## Debye temperature, shear modulus and minimum direct gap for a set of crystals that contain phosphorus

I run PBEsol calculations in VASP for 7 crystals that contain phosphorus, and the table shows the resulting Debye temperature, shear modulus and minimum direct gap.

| crystal | structure | elastic Debye temperature (K) | shear modulus (GPa) | minimum direct gap (eV) |
|---|---|---|---|---|
| Na2CuPS4 | I-4 | 232.6 | 9.78 | 2.178 |
| AlPSe4 | I-4 | 207.2 | 13.87 | 1.506 |
| AlGaIn3P5 | Imm2 | 345.5 | 37.62 | 1.084 |
| Al2Ga2AsP3 | Amm2 | 434.6 | 46.96 | 1.317 |
| NiP2 | C2/c | 533.0 | 71.66 | 0.262 |
| ZrTiCo2P2 | P-4m2 | 545.4 | 98.95 | 1.498 |
| B2PN | I-42d | 1332.6 | 225.16 | 2.205 |

Of all the crystals here, B2PN comes out with the largest minimum direct gap (2.205 eV), while NiP2 has the smallest (0.262 eV). Here the minimum direct gap and the Debye temperature seem unrelated, at least in any way the table makes clear.